### Overview of refractive index, elastic constant C11, Debye temperature and longitudinal speed of sound in crystals of space group R3c

The following 7 crystals of space group R3c were calculated with PBEsol in VASP. The table gives their refractive index, elastic constant C11, Debye temperature and longitudinal speed of sound.

```
crystal	long-wavelength refractive index	C11 (GPa)	elastic Debye temperature (K)	longitudinal speed of sound (km/s)
ScAlO3	2.1	383.4	779.88	8.951
AlGaO3	1.9	427.1	766.35	8.642
MgTiO3	2.3	321.2	712.68	8.533
CdTiO3	2.5	298.7	482.30	6.199
HfZnO3	2.2	314.9	452.23	5.891
AlInS3	2.9	153.6	383.83	5.848
Au3AsS3	3.5	48.5	139.60	2.420
```

The largest and smallest values of refractive index are found for Au3AsS3 (3.5) and AlGaO3 (1.9) respectively. There is an inverse tendency: where the refractive index is higher, the elastic constant C11 is usually lower. The tendency does not hold for MgTiO3 and HfZnO3. Although MgTiO3 has a higher refractive index (2.3 against 2.2), its elastic constant C11 is higher (321.2 GPa against 314.9 GPa).